**Crystals that contain calcium: volume per atom and effective electron mass**

Below are LDA results for 11 crystals that contain calcium. The calculations were run in VASP and give the volume per atom and effective electron mass of each crystal.

```
crystal        structure  volume per atom (Å³)  electron mass (mₑ)
Ca2IBr3            P-6m2                  38.8               0.401
BaCa2Sb2           P-3m1                  36.6               0.482
CaCo2S4           spinel                  17.3               0.579
CaHf2O5             Cmcm                  13.9               2.010
CaZnO2             P-4m2                  13.8               0.326
Ca2TaBiO6           I4/m                  13.6               0.672
BaCaScTaO6         F-43m                  13.0               0.528
Ba2SrCaTi4O12       Imm2                  11.9               0.582
CaCdSi2O6           C2/c                  11.8               0.422
CaSiN2             I-42d                  11.6               1.352
CaMgSi2O6           C2/c                  10.6               0.448
```

Within this set, the effective electron mass does not follow the volume per atom in any evident way. CaHf2O5 and CaZnO2 are almost equal in volume per atom. They are far apart in effective electron mass: 2.010 mₑ against 0.326 mₑ. Their values of volume per atom are 13.9 Å³ and 13.8 Å³. Measured volumes are usually slightly larger than those from LDA. The calculated densities are correspondingly slightly higher than measured ones.